For this part of the report we calculated the minimum optical phonon frequency, mean nearest-neighbour distance and maximum zone-centre phonon frequency without LO shift of 9 crystals that contain selenium using rVV10 in VASP, and the results are collected in the table. The mean atomic mass column is simply worked out from each formula.

| crystal | structure | min. optical phonon at Γ (cm⁻¹) | mean atomic mass (u) | mean nearest-neighbour distance (Å) | max. phonon at Γ, no LO shift (cm⁻¹) |
|---|---|---|---|---|---|
| TiSeS | P3m1 | 118 | 53.0 | 2.487 | 339 |
| Mg2Al2Se5 | P-3m1 | 36 | 55.3 | 2.497 | 446 |
| Al4TeSeS2 | P3m1 | 23 | 47.3 | 2.472 | 446 |
| Ga4TeSeS2 | P3m1 | 21 | 68.7 | 2.481 | 304 |
| InSe | P-6m2 | 20 | 96.9 | 2.706 | 211 |
| NbWSe4 | P-6m2 | 20 | 98.8 | 2.610 | 294 |
| ZrSe2 | P6_3/mmc | 19 | 83.1 | 2.749 | 247 |
| GaIn3Se3S | P3m1 | 16 | 85.4 | 2.626 | 257 |
| WSe3 | ReO3 type | -78 | 105.2 | 2.493 | 213 |

Most of the time, the crystals whose mean nearest-neighbour distance is larger are the ones whose maximum zone-centre phonon frequency without LO shift is lower. Mg2Al2Se5 and Ga4TeSeS2 depart from this pattern. The mean nearest-neighbour distance is larger for Mg2Al2Se5 (2.497 Å) than for Ga4TeSeS2 (2.481 Å), yet the maximum zone-centre phonon frequency without LO shift of Mg2Al2Se5, at 446 cm⁻¹, is higher than the 304 cm⁻¹ found for Ga4TeSeS2.

The mean nearest-neighbour distance ranges from 2.472 Å for Al4TeSeS2 up to 2.749 Å for ZrSe2. Al4TeSeS2 (2.472 Å) and Ga4TeSeS2 (2.481 Å) hardly differ in mean nearest-neighbour distance. Their maximum zone-centre phonon frequencies without LO shift, however, are 446 cm⁻¹ and 304 cm⁻¹.

In the phonon table, a negative frequency stands for an imaginary one, which means the structure is not stable in this form. Calculations like these do not tell us whether all of these crystals can actually be made, and some of them exist only on paper.